For 14 crystals that contain zirconium, the table gives the effective electron mass and formation energy. The calculations used LDA as implemented in the unnamed code.

<table>
<tr><th>crystal</th><th>structure</th><th>electron mass (mₑ)</th><th>formation energy (eV/atom)</th></tr>
<tr><td>ZrTi3O8</td><td>Cmmm</td><td>0.927</td><td>−3.46</td></tr>
<tr><td>BaZrTi2O7</td><td>Imma</td><td>0.818</td><td>−3.39</td></tr>
<tr><td>ZrTi2Pb3O9</td><td>Cm</td><td>0.787</td><td>−2.67</td></tr>
<tr><td>Zr3HfO8</td><td>P-4m2</td><td>0.780</td><td>−3.81</td></tr>
<tr><td>ZrHfO4</td><td>P-4m2</td><td>0.771</td><td>−3.82</td></tr>
<tr><td>Zr3HfO8</td><td>P4/mmm</td><td>0.765</td><td>−3.80</td></tr>
<tr><td>LaZrAlPbO6</td><td>F-43m</td><td>0.678</td><td>−3.16</td></tr>
<tr><td>BaZr2PbO6</td><td>Pmm2</td><td>0.677</td><td>−3.21</td></tr>
<tr><td>MgZrAl2O6</td><td>R32</td><td>0.655</td><td>−3.35</td></tr>
<tr><td>ZrSiGe2O8</td><td>C2/m</td><td>0.432</td><td>−2.64</td></tr>
<tr><td>Zr2SnPbO6</td><td>Pmm2</td><td>0.351</td><td>−2.74</td></tr>
<tr><td>Zr3SiO8</td><td>P4/mmm</td><td>0.319</td><td>−3.24</td></tr>
<tr><td>Zr3HfS8</td><td>P-4m2</td><td>0.220</td><td>−1.51</td></tr>
<tr><td>ZrSiC2</td><td>P6_3mc</td><td>0.197</td><td>0.01</td></tr>
</table>

- The effective electron mass is largest for ZrTi3O8 and smallest for ZrSiC2.
- The effective electron mass tends to be smaller in crystals whose formation energy is higher.
- The tendency does not hold for ZrTi2Pb3O9 and MgZrAl2O6. Although the formation energy of ZrTi2Pb3O9 is higher (−2.67 eV/atom against −3.35 eV/atom), its effective electron mass is larger (0.787 mₑ against 0.655 mₑ).
- BaZr2PbO6 and Zr3SiO8 are close in formation energy (−3.21 eV/atom, −3.24 eV/atom) but not in effective electron mass (0.677 mₑ, 0.319 mₑ).